**Point defects in crystals that contain sulfur, distance to the site's neighbours, change in volume per atom and substitution energy**

The table below gives distance to the site's neighbours, change in volume per atom and substitution energy for 13 point defects in crystals that contain sulfur, all calculated with PET-OMat-S+D3(BJ) using UPET.

```
crystal	crystal structure	defect	mean distance to neighbours (Å)	change in volume (%)	substitution energy (eV)
SiS2	Ibam	In-doped, cell of 48 atoms	2.45	0.96	1.63
GaInS3	R3c	Si-doped, cell of 40 atoms	2.35	-0.69	0.39
Zn3In2S6	P3m1	Li-doped, cell of 33 atoms	2.36	-0.16	-1.21
Al2CdS4	spinel	Si-doped, cell of 28 atoms	2.37	-0.75	2.27
ZrSn2Se5S	P3m1	Bi-doped, cell of 36 atoms	2.83	0.76	0.93
MoS2	P6_3/mmc	W-doped, +1.5% biaxial strain in the (0001) plane, cell of 24 atoms	2.41	0.08	0.18
MoSeS	P-3m1	Cr-doped, −3% biaxial strain in the (0001) plane, cell of 24 atoms	2.37	-0.44	0.53
TiSnSeS3	P3m1	Sb-doped, cell of 24 atoms	2.84	0.27	1.78
Ga2SeS	P-6m2	Hg-doped, cell of 32 atoms	2.63	0.65	1.51
W2Mo2TeS7	P3m1	P-doped, cell of 36 atoms	2.44	-0.36	1.53
WMoTe2S2	P-6m2	Nb-doped, cell of 24 atoms	2.49	0.16	-1.15
WMo3Se7S	P3m1	Bi-doped, cell of 36 atoms	2.85	1.28	1.74
WMoS4	Pmma	Nb-doped, cell of 24 atoms	2.45	0.71	-0.54
```

The largest distance to the site's neighbours in the table belongs to Bi-doped WMo3Se7S (2.85 Å), the smallest to Si-doped GaInS3 (2.35 Å). Where the change in volume per atom is larger, the distance to the site's neighbours is usually larger too. One case against the trend: for In-doped SiS2 the change in volume per atom is 0.96 % and the distance to the site's neighbours is 2.45 Å, for Sb-doped TiSnSeS3 the change in volume per atom is 0.27 % and the distance to the site's neighbours is 2.84 Å. The larger change in volume per atom here comes with the smaller distance to the site's neighbours. Averaged over the 5 crystals that contain selenium, the distance to the site's neighbours is 2.70 Å, against 2.42 Å for the rest. The defect energies assume neutral defects and atoms taken from or given to the pure elements.